For 6 point defects in crystals that contain copper, density of states near the Fermi level, change in volume per atom and distance to the site's neighbours were computed using PBE in GPAW 26.7.0, and the results are collected below.

| crystal | crystal structure | defect | DOS within 0.4 eV of the Fermi level (states/eV per atom) | change in volume (%) | mean distance to neighbours (Å) |
|---|---|---|---|---|---|
| SrCuO2 | Cmcm | 25% P | 0.276 | 13.051 | 2.2154 |
| AlCu3 | Pmmn | 25% Zn | 0.317 | -0.197 | 2.6148 |
| Cu | fcc | Pd-doped, cell of 27 atoms | 0.280 | 1.266 | 2.6090 |
| CuAu2Sn3 | P-3m1 | 16.7% Sb | 0.390 | 0.534 | 2.8455 |
| Ca3ZnCu2O6 | P2/m | 16.7% N | 0.263 | 9.178 | 1.7643 |
| CuO | P4_2/mmc | 25% Cl, +1% biaxial strain in the (001) plane | 0.617 | 10.204 | 2.2504 |

Sorting by change in volume per atom puts the crystals roughly, but not strictly, in order of falling distance to the site's neighbours. Compare SrCuO2 with 25% P with Ca3ZnCu2O6 with 16.7% N. The change in volume per atom of SrCuO2 with 25% P is 13.051 %, that of Ca3ZnCu2O6 with 16.7% N 9.178 %, and yet the distance to the site's neighbours of SrCuO2 with 25% P (2.2154 Å) is larger than that of Ca3ZnCu2O6 with 16.7% N (1.7643 Å). The 3 crystals that contain oxygen have a mean change in volume per atom of 10.811 %. The others average 0.534 %.